### Ionisation energy and surface energy across a set of films that contain oxygen

Each row of the table is one of 8 films that contain oxygen, and the columns give the ionisation energy and surface energy. These numbers were not measured but calculated, with r2SCAN in the unnamed plane-wave code.

```
crystal           crystal structure    film  ionisation energy (eV)  surface energy (J/m²)
SnO2(101)                    rutile   8.0 Å                   7.452                    1.8
GaHO2(010)                     Pnma   4.5 Å                   8.773                    1.3
SrSnO3(001)                    Pnma   5.7 Å                   5.225                    1.2
Mg2ZnCdO4(11-20)               P3m1   5.0 Å                   5.698                    1.2
Li3AlGa2O6(010)                  Cm   4.6 Å                   6.444                    1.0
ThZrTiO6(010)                    Cm   3.9 Å                   6.985                    0.9
AmRbO2F2(11-20)                R-3m   4.2 Å                   4.108                    0.3
RbReO4(001)                  I4_1/a  13.0 Å                   7.824                    0.2
```

Among these crystals, the ionisation energy is highest for GaHO2(010), where it reaches 8.773 eV. It is lowest for AmRbO2F2(11-20), at 4.108 eV. Sorting the crystals by ionisation energy does not bring any order into the surface energy. In this table, the two properties are not clearly related.